Maximum zone-centre phonon frequency without LO shift, mean nearest-neighbour distance, density and minimum optical phonon frequency of crystals of space group I4/m

Here are the maximum zone-centre phonon frequency without LO shift, mean nearest-neighbour distance, density and minimum optical phonon frequency for 9 crystals of space group I4/m. All values were calculated with PET-OMat-S, using UPET.

```
crystal    max. phonon at Γ, no LO shift (cm⁻¹)  mean nearest-neighbour distance (Å)  density (g/cm³)  min. optical phonon at Γ (cm⁻¹)
Ca2LaTaO6                                 798.6                                2.136             5.57                          -194.37
Ca2TiMoO6                                 788.7                                2.069             4.42                          -130.83
Ca2VBiO6                                  733.5                                2.058             5.38                          -174.04
Ba2LaVO6                                  727.1                                2.155             5.96                            35.63
Li4MoO4                                   716.3                                1.931             3.26                           181.45
ThZn4C4                                   531.5                                2.139             7.63                            46.86
CoNi4Si10                                 379.1                                2.329             4.84                           161.79
CrNi4                                     283.2                                2.460             8.83                           201.19
AlPt4                                     221.8                                2.703            17.48                            70.44
```

The lowest minimum optical phonon frequency belongs to Ca2LaTaO6, at -194.37 cm⁻¹. The highest belongs to CrNi4, at 201.19 cm⁻¹. Crystals with a higher minimum optical phonon frequency mostly have a lower maximum zone-centre phonon frequency without LO shift. Compare Li4MoO4 and AlPt4: the minimum optical phonon frequency is higher for Li4MoO4 (181.45 cm⁻¹, against 70.44 cm⁻¹), but the maximum zone-centre phonon frequency without LO shift is higher (716.3 cm⁻¹, against 221.8 cm⁻¹). A negative entry in the phonon frequencies is not an error. It marks an imaginary frequency, which means this form of the structure is not stable.